Below are 9 sheets that contain selenium with their energy above the bulk and mean nearest-neighbour distance, each calculated with SevenNet-l3i5+D3(BJ) using SevenNet 0.13.0.

```
crystal             form  energy above the bulk (J/m²)  mean nearest-neighbour distance (Å)
Sn2SeS3         2 layers                          0.33                               2.6044
Sb2Te2Se    single layer                          0.43                               2.9461
HfSe2           2 layers                          0.44                               2.6711
W4Se7S      single layer                          0.58                               2.5002
WSe2        single layer                          0.58                               2.5416
PtSnTeSeS2      2 layers                          0.45                               2.5416
Sb4Se3S3    single layer                          0.59                               2.5837
HfSeS           3 layers                          0.43                               2.5915
SnSe2           2 layers                          0.34                               2.7281
```

In most pairs of crystals, the one with the larger mean nearest-neighbour distance has the lower energy above the bulk. Compared with Sn2SeS3, Sb2Te2Se has a larger mean nearest-neighbour distance (2.9461 Å against 2.6044 Å) and still an energy above the bulk that is higher (0.43 J/m² against 0.33 J/m²). Sb4Se3S3 and HfSeS have nearly the same mean nearest-neighbour distance (2.5837 Å and 2.5915 Å) but clearly different energies above the bulk (0.59 J/m² and 0.43 J/m²).